This entry covers 12 point defects in crystals that contain tin. Their change in volume per atom, maximum gap near the Fermi level and distance to the site's neighbours were calculated with PBEsol, using VASP.

```json
[
  {"crystal": "MgCdSn2O6", "crystal structure": "R3", "defect": "25% Al", "change in volume (%)": -4.17, "max. gap near the Fermi level (eV)": 1.93, "mean distance to neighbours (Å)": 1.9566},
  {"crystal": "GeSnO4", "crystal structure": "Cmmm", "defect": "Sb-doped, cell of 24 atoms", "change in volume (%)": 1.81, "max. gap near the Fermi level (eV)": 0.39, "mean distance to neighbours (Å)": 2.0409},
  {"crystal": "Si5SnC6", "crystal structure": "Cm", "defect": "16.7% B", "change in volume (%)": 3.04, "max. gap near the Fermi level (eV)": 0.66, "mean distance to neighbours (Å)": 2.0443},
  {"crystal": "SnSiO4", "crystal structure": "C222_1", "defect": "6.25% Cl", "change in volume (%)": 11.63, "max. gap near the Fermi level (eV)": 1.73, "mean distance to neighbours (Å)": 2.0949},
  {"crystal": "BaSrTiSnO6", "crystal structure": "I-4", "defect": "In-doped, cell of 40 atoms", "change in volume (%)": 2.58, "max. gap near the Fermi level (eV)": 3.07, "mean distance to neighbours (Å)": 2.1114},
  {"crystal": "Si4SnC5", "crystal structure": "I-4", "defect": "P-doped, cell of 40 atoms", "change in volume (%)": 2.78, "max. gap near the Fermi level (eV)": 1.36, "mean distance to neighbours (Å)": 2.2007},
  {"crystal": "BaHf2SnO6", "crystal structure": "Pmm2", "defect": "8.33% F", "change in volume (%)": 1.21, "max. gap near the Fermi level (eV)": 2.99, "mean distance to neighbours (Å)": 2.2058},
  {"crystal": "MgFe2SnO6", "crystal structure": "R3", "defect": "Na-doped, cell of 40 atoms", "change in volume (%)": 0.38, "max. gap near the Fermi level (eV)": 0.35, "mean distance to neighbours (Å)": 2.2647},
  {"crystal": "Si2Ge3Sn", "crystal structure": "Cm", "defect": "25% Al", "change in volume (%)": 1.48, "max. gap near the Fermi level (eV)": 0.25, "mean distance to neighbours (Å)": 2.4952},
  {"crystal": "CdCu2SnS4", "crystal structure": "I-42m", "defect": "Bi-doped, cell of 32 atoms", "change in volume (%)": 1.40, "max. gap near the Fermi level (eV)": 0.21, "mean distance to neighbours (Å)": 2.6314},
  {"crystal": "Si4Ge5Sn", "crystal structure": "Cm", "defect": "Bi-doped, cell of 30 atoms", "change in volume (%)": 2.06, "max. gap near the Fermi level (eV)": 0.20, "mean distance to neighbours (Å)": 2.7298},
  {"crystal": "Sn2Pb3S5", "crystal structure": "C2/m", "defect": "Se-doped, cell of 30 atoms", "change in volume (%)": 1.83, "max. gap near the Fermi level (eV)": 0.35, "mean distance to neighbours (Å)": 2.9886}
]
```

Sorting by maximum gap near the Fermi level roughly sorts by distance to the site's neighbours in the opposite direction. The match is not exact. Compare BaHf2SnO6 with 8.33% F with Sb-doped GeSnO4. The maximum gap near the Fermi level of BaHf2SnO6 with 8.33% F is larger, at 2.99 eV versus 0.39 eV. Its distance to the site's neighbours, at 2.2058 Å versus 2.0409 Å, is larger all the same. The maximum gap near the Fermi level ranges from 0.20 eV for Bi-doped Si4Ge5Sn to 3.07 eV for In-doped BaSrTiSnO6.